For 8 crystals of space group Amm2 that contain oxygen I ran RPBE calculations in SIESTA 5.4.2. The table gives the resulting minimum direct gap and lattice parameter b.

```
crystal    minimum direct gap (eV)   b (Å)
KScHf2O6                     3.518  5.7617
BaSrZr2O6                    3.494  5.9823
ZrTiSn2O6                    1.721  7.9140
KLaHf2O6                     3.758  5.8712
Ba2ZrTiO6                    2.345  8.2841
KHf2BiO6                     3.510  5.8752
Mg2ZrTiO6                    3.256  7.6783
TaNbTl6O8                    1.368  8.9308
```

The lattice parameter b ranges from 5.7617 Å for KScHf2O6 to 8.9308 Å for TaNbTl6O8. Crystals with a larger lattice parameter b mostly have a smaller minimum direct gap.

KLaHf2O6 and KScHf2O6 go against this. KLaHf2O6 has the larger lattice parameter b (5.8712 Å against 5.7617 Å), yet its minimum direct gap is larger: 3.758 eV against 3.518 eV. Crystals that contain potassium (3 of them) show a mean lattice parameter b of 5.8360 Å. The others show 7.7579 Å.